The table covers 8 point defects in crystals that contain hydrogen. Its columns give the outward shift of the neighbours and density of states near the Fermi level, computed with PBE in VASP.

```
crystal	crystal structure	defect	mean outward shift of neighbours (Å)	DOS within 0.4 eV of the Fermi level (states/eV per atom)
ZrTi2H3	Ama2	Ti-on-Zr antisite, cell of 24 atoms	-0.116	0.7
ZrTiH2	Pmmm	Zr vacancy, cell of 31 atoms	-0.188	0.6
ScNbH2	Pmmm	Nb-on-Sc antisite, cell of 32 atoms	-0.071	0.5
HfVH4	R-3m	V vacancy, cell of 23 atoms	0.048	0.4
NbH2	fluorite	Nb vacancy, cell of 23 atoms	-0.040	0.4
LaScH4	R-3m	Sc vacancy, cell of 23 atoms	0.295	0.3
ZrHfH4	C2/m	Hf-on-Zr antisite, cell of 24 atoms	-0.026	0.2
CdSiH6	R-3	Si vacancy, cell of 31 atoms	0.265	0.1
```

On the whole, a crystal with a larger outward shift of the neighbours has a lower density of states near the Fermi level. This is a tendency, not a law. Compare the Ti-on-Zr antisite in ZrTi2H3 and the Zr vacancy in ZrTiH2. The Ti-on-Zr antisite in ZrTi2H3 has the larger outward shift of the neighbours, -0.116 Å against -0.188 Å. But its density of states near the Fermi level, 0.7 states/eV per atom, is higher than the 0.6 states/eV per atom of the Zr vacancy in ZrTiH2. The density of states near the Fermi level ranges from 0.1 states/eV per atom for the Si vacancy in CdSiH6 to 0.7 states/eV per atom for the Ti-on-Zr antisite in ZrTi2H3.